### Crystals that contain iridium: formation energy and density of states near the Fermi level

Calculations with PBEsol in VASP gave the formation energy and density of states near the Fermi level of 8 crystals that contain iridium. The table below shows the results.

| crystal | structure | formation energy (eV/atom) | DOS within 0.2 eV of the Fermi level (states/eV per atom) |
|---|---|---|---|
| Al3NiRhIr | P4mm | −0.90 | 0.423 |
| Ta2Co5Ir | Amm2 | −0.33 | 0.882 |
| ScHfIr4 | F-43m | −0.69 | 0.693 |
| CoNiIrW | Pmmm | −0.12 | 0.728 |
| PdIrSi2 | P2_1/m | −0.72 | 0.236 |
| Al2CuIr | P4mm | −0.41 | 0.428 |
| CoIr2 | C2/c | 0.01 | 1.215 |
| Au3IrN | Pm-3m | 1.05 | 0.677 |

Crystals with a higher formation energy mostly have a higher density of states near the Fermi level as well. Au3IrN and Ta2Co5Ir are an exception. Au3IrN has the higher formation energy (1.05 eV/atom against −0.33 eV/atom). Yet its density of states near the Fermi level is lower, at 0.677 states/eV per atom against 0.882 states/eV per atom. Au3IrN has the highest formation energy in the table (1.05 eV/atom). The lowest belongs to Al3NiRhIr (−0.90 eV/atom).